For 7 films that contain oxygen, the ionisation energy, electron affinity and minimum direct gap were calculated in VASP 6.6.1 with PBEsol+U, and the table collects the results. The structures had been relaxed beforehand with PBE.

```
crystal       crystal structure    film  ionisation energy (eV)  electron affinity (eV)  minimum direct gap (eV)
MgZnO2(110)              P4/mmm   4.3 Å                     5.3                    3.38                      2.5
TiSnO4(100)               I-4m2   5.8 Å                     6.4                    4.25                      2.3
TiSiO4(100)                Cmmm   6.3 Å                     7.9                    4.26                      3.7
TiO2(001)              I4_1/amd  12.1 Å                     6.2                    4.46                      2.1
TiWO4(001)               P2_1/c   9.9 Å                     5.0                    4.67                      0.6
VAlO4(100)                I-4m2   3.7 Å                     7.8                    4.82                      3.1
ZnSn2O5(001)               Cmcm  15.6 Å                     6.6                    5.87                      0.8
```

The lowest ionisation energy in the table belonged to TiWO4(001) (5.0 eV), the highest to TiSiO4(100) (7.9 eV). Where the minimum direct gap was larger, the ionisation energy was usually higher too. A counterexample was MgZnO2(110) compared with ZnSn2O5(001). Its minimum direct gap of 2.5 eV exceeded the 0.8 eV of ZnSn2O5(001), but its ionisation energy of 5.3 eV was lower than the 6.6 eV of ZnSn2O5(001).